The following table reports the outward shift of the neighbours, defect formation energy and maximum shift of a host atom of 9 point defects in crystals that contain zirconium. All values were computed at the PET-OMat-S level with UPET.

| crystal | crystal structure | defect | mean outward shift of neighbours (Å) | defect formation energy (eV) | max. shift of a host atom (Å) |
|---|---|---|---|---|---|
| ZrSeS | – | S vacancy, sheet, cell of 35 atoms | 0.43 | 2.4 | 0.4 |
| ZrHf2S6 | – | S vacancy (next to 3 Hf), sheet, cell of 26 atoms | 0.32 | 3.1 | 0.3 |
| ZrTi3Si8 | Amm2 | Ti-on-Si antisite (next to 4 Si, 2 Ti and 2 Zr), cell of 36 atoms | 0.06 | 0.9 | 0.1 |
| ZrN | Cmcm | Zr vacancy, +2.25% biaxial strain in the (10-10) plane, cell of 31 atoms | 0.12 | 4.1 | 0.1 |
| ZrWS2 | Pmm2 | Zr-on-W antisite, cell of 32 atoms | 0.04 | −3.5 | 0.1 |
| ZrCo2Si2 | I4/mmm | Si vacancy, cell of 24 atoms | −0.09 | 3.3 | 0.1 |
| ZrMo2 | I4_1/amd | Mo vacancy, −0.8% biaxial strain in the (001) plane, cell of 23 atoms | −0.06 | 2.8 | 0.1 |
| Zr2Hf2N3 | R3m | N vacancy (next to 3 Hf and 3 Zr), cell of 27 atoms | 0.03 | 3.3 | 0.0 |
| ZrHfC2 | R-3m | Hf-on-Zr antisite, cell of 28 atoms | −0.01 | −0.2 | 0.0 |

The outward shift of the neighbours is largest for the S vacancy in ZrSeS (0.43 Å) and smallest for the Si vacancy in ZrCo2Si2 (−0.09 Å). There is a tendency for the outward shift of the neighbours to increase along with the maximum shift of a host atom: crystals with a larger maximum shift of a host atom mostly have a larger outward shift of the neighbours.

Not all crystals follow this pattern. The maximum shift of a host atom is larger for the Si vacancy in ZrCo2Si2 (0.1 Å) than for the N vacancy in Zr2Hf2N3 (0.0 Å), whereas the outward shift of the neighbours of the Si vacancy in ZrCo2Si2 (−0.09 Å) is smaller than that of the N vacancy in Zr2Hf2N3 (0.03 Å). Those 3 crystals that contain sulfur show a mean outward shift of the neighbours of 0.26 Å, whereas the others show 0.01 Å.

Only neutral defects are treated, and their energies are referenced to the pure elements, with which atoms are exchanged.